## Computed density, effective hole mass and formation energy of crystals that contain selenium

The table lists 18 crystals that contain selenium. For each one it gives the density, effective hole mass and formation energy. All values were calculated with PBEsol in VASP 6.6.1.

```
crystal,structure,density (g/cm³),hole mass (mₑ),formation energy (eV/atom)
Sr5Se4O,I4/mmm,4.625,0.45,-2.091
W3SeO12,R-3,7.093,3.78,-1.717
Na2SeO4,Cmcm,3.205,3.24,-1.403
Na4SeS,Pmmn,2.317,1.47,-1.050
K6NbPSe8,R3,3.346,1.20,-0.952
Mg6Te5Se,P-3m1,4.814,0.34,-0.884
Mg3Zn3Te2Se4,Cm,4.435,0.33,-0.802
MgZn2CdSe4,P3m1,4.886,0.31,-0.753
MgZn5Se6,R3,4.952,0.30,-0.747
ZnSe,zinc blende,5.350,0.22,-0.666
CdSe,wurtzite,5.624,0.17,-0.558
Ga2Se3,Cc,5.138,0.28,-0.558
AlInHgSe4,I-4,5.753,0.23,-0.550
ZnIn4CdSe8,C2,5.502,0.23,-0.535
CdPb3Se4,R-3m,8.134,0.21,-0.517
Zn3Cd3Te5Se,Cm,5.766,0.13,-0.387
Ga4Te3Se3,C2,5.383,0.28,-0.362
Sn4Se7S,P1,4.890,0.34,-0.270
```

There is a clear trend. A larger effective hole mass tends to come with a lower formation energy. A few crystals may break it. The tendency does not hold for Sn4Se7S and ZnSe. With 0.34 mₑ against 0.22 mₑ, Sn4Se7S has the larger effective hole mass, but with -0.270 eV/atom against -0.666 eV/atom, its formation energy is higher. W3SeO12 has the largest effective hole mass in the table, at 3.78 mₑ. Zn3Cd3Te5Se has the smallest, at 0.13 mₑ.